# Computed minimum optical phonon frequency, shear modulus and elastic constant C12, crystals that contain cadmium

The table lists minimum optical phonon frequency, shear modulus and elastic constant C12 for 12 crystals that contain cadmium, calculated with PBEsol in SIESTA.

| crystal | structure | min. optical phonon at Γ (cm⁻¹) | shear modulus (GPa) | C12 (GPa) |
|---|---|---|---|---|
| MgZn2CdO4 | P3m1 | 47 | 29 | 120 |
| MgCdAg2 | Heusler | 105 | 30 | 84 |
| BaCd2P2 | P-3m1 | 72 | 36 | 34 |
| Li2CdPb | Heusler | 83 | 22 | 33 |
| Zn2Cd3TeS4 | I-4m2 | 27 | 18 | 39 |
| ZnCd3Te2Se2 | P3m1 | 20 | 13 | 40 |
| CdO | wurtzite | 64 | 14 | 114 |
| Al2Cd | CdI2 type | 65 | 19 | 63 |
| MgCdGe | half-Heusler | 138 | 25 | 39 |
| Mg2Cd3TeS4 | I-4m2 | 22 | 14 | 37 |
| Zn4CdS5 | R3m | 36 | 28 | 70 |
| MnCdSe2 | R3m | 34 | 12 | 49 |

Crystals with a higher shear modulus mostly have a higher minimum optical phonon frequency. The comparison between MgZn2CdO4 and Li2CdPb breaks the pattern. The shear modulus is 29 GPa for MgZn2CdO4 and 22 GPa for Li2CdPb, but the minimum optical phonon frequency of MgZn2CdO4, 47 cm⁻¹, is lower than the 83 cm⁻¹ found for Li2CdPb. MgCdGe and BaCd2P2 give one more exception. Although the shear modulus of BaCd2P2 is higher (36 GPa compared with 25 GPa), the minimum optical phonon frequency of BaCd2P2 is lower: 72 cm⁻¹ compared with 138 cm⁻¹ for MgCdGe.